## Calculated transverse speed of sound, Young's modulus and mean nearest-neighbour distance of crystals that contain gold

Using SevenNet-0 calculations run in SevenNet 0.13.0, the transverse speed of sound, Young's modulus and mean nearest-neighbour distance were determined for 19 crystals that contain gold. The results are shown below.

```
crystal,transverse speed of sound (km/s),Young's modulus (GPa),mean nearest-neighbour distance (Å)
Co3Au (Cu3Au type),2.2,166.1,2.624
Na3AuO (Pm-3m),2.1,49.5,2.512
AlCoAu (P3m1),2.0,114.5,2.563
FeCoAuPd (Pmmm),1.9,120.5,2.703
AlAu2PbO4 (P-3m1),1.7,78.4,2.073
BaAl2AuGe (I4mm),1.6,44.6,2.759
CoCuAuPt (Pmm2),1.5,98.2,2.667
Cu2AgAu (Pmm2),1.5,71.3,2.706
NaAuC2N2 (R-3),1.4,22.1,1.543
AgAuPt2 (Pmm2),1.4,90.3,2.817
Cu2AuSn3 (P6_3/mmc),1.3,44.9,2.662
Au2PdPt (P2/m),1.2,75.6,2.862
In2CuAu (Cmmm),1.2,38.1,2.790
Cs2CuAuO2 (C2/m),1.1,17.8,2.269
AlAuSe2 (R3m),1.1,20.7,2.484
CuAuSn2 (Imm2),1.1,30.3,2.697
AuPdSn8 (C222),1.0,22.3,2.838
RbAuC2N2 (R-3),0.9,8.0,1.626
InAgAu2 (I-4m2),0.6,12.9,2.966
```

Within this set, the transverse speed of sound of a crystal gives little indication of its mean nearest-neighbour distance. Of the crystals listed, InAgAu2 has the largest mean nearest-neighbour distance (2.966 Å), while the smallest mean nearest-neighbour distance belongs to NaAuC2N2 (1.543 Å).